**Calculated effective hole mass, effective electron mass, band gap and formation energy for crystals that contain gallium**

This table covers 9 crystals that contain gallium. Their effective hole mass, effective electron mass, band gap and formation energy were calculated in VASP 6.6.1 at the PBEsol level.

```
crystal,hole mass (mₑ),electron mass (mₑ),band gap (eV),formation energy (eV/atom)
Ga5InAs5P (P1),0.07,0.03,0.3,-0.292
GaCd2AgS4 (Pmn2_1),0.37,0.13,1.0,-0.572
Ga5InP6 (R3),0.24,0.16,1.2,-0.353
GaInBN3 (Cm),0.38,0.21,1.2,-0.397
AlGa2N3 (R3),0.52,0.22,2.6,-0.920
GaInB2N4 (Pm),0.44,0.26,0.7,-0.457
Sc5GaIn2N8 (Cm),0.76,0.42,1.0,-1.245
Sc6GaInN8 (C2),0.52,0.43,0.8,-1.527
YAlGaN3 (P1),1.25,0.63,2.3,-1.232
```

Of all entries, YAlGaN3 has the largest effective hole mass, at 1.25 mₑ, and Ga5InAs5P the smallest, at 0.07 mₑ. As the effective electron mass rises, the effective hole mass mostly rises too, though not in every case. Ga5InP6 runs against this trend: its effective electron mass is larger than that of GaCd2AgS4 (0.16 mₑ against 0.13 mₑ), yet its effective hole mass, at 0.24 mₑ, is smaller than the 0.37 mₑ of GaCd2AgS4. Averaged over the 6 entries that contain nitrogen, the effective hole mass is 0.65 mₑ. For the rest it is 0.23 mₑ.